Computed formation energies of crystals that contain gallium

For 11 crystals that contain gallium, we calculated the formation energies with PBEsol, using VASP. The results are collected in the table. You do not need a calculation for the mean atomic mass: it is determined by the formula alone.

| crystal | structure | formation energy (eV/atom) | mean atomic mass (u) |
|---|---|---|---|
| GaIn7Sb7P | Cm | -0.08 | 109.80 |
| AlGa7Sb8 | Pmm2 | -0.11 | 93.07 |
| KGa2In2 | I4/mmm | -0.15 | 81.64 |
| Ga2In2Te3Se | Fmm2 | -0.31 | 103.86 |
| Ti4AlGa3 | Pmmm | -0.50 | 53.45 |
| YAlGa | Cmcm | -0.61 | 61.87 |
| SrGa2Pt3 | P6/mmm | -0.87 | 135.38 |
| Y2ScGaN4 | P-42m | -1.25 | 43.56 |
| Ga2PbO4 | Cc | -1.73 | 58.66 |
| Rb2GaAuF6 | Fm-3m | -2.24 | 55.16 |
| YSc2GaSiO8 | Cm | -2.95 | 31.12 |

In most cases, the crystals whose formation energy is higher are also those whose mean atomic mass is higher. Not every pair fits. Take KGa2In2 (formation energy -0.15 eV/atom, mean atomic mass 81.64 u) and SrGa2Pt3 (formation energy -0.87 eV/atom, mean atomic mass 135.38 u): KGa2In2 has the higher formation energy, yet its mean atomic mass is lower. Likewise, Ti4AlGa3 has a higher formation energy than Ga2PbO4 (-0.50 eV/atom and -1.73 eV/atom), although the mean atomic mass of Ti4AlGa3, 53.45 u, is lower than the 58.66 u found for Ga2PbO4. The 3 crystals that contain indium have a mean formation energy of -0.18 eV/atom, the others one of -1.28 eV/atom. The highest formation energy in the table belongs to GaIn7Sb7P and the lowest formation energy to YSc2GaSiO8.

Calculations of this kind do not tell us whether all of these crystals can be made. Some of them exist only on paper.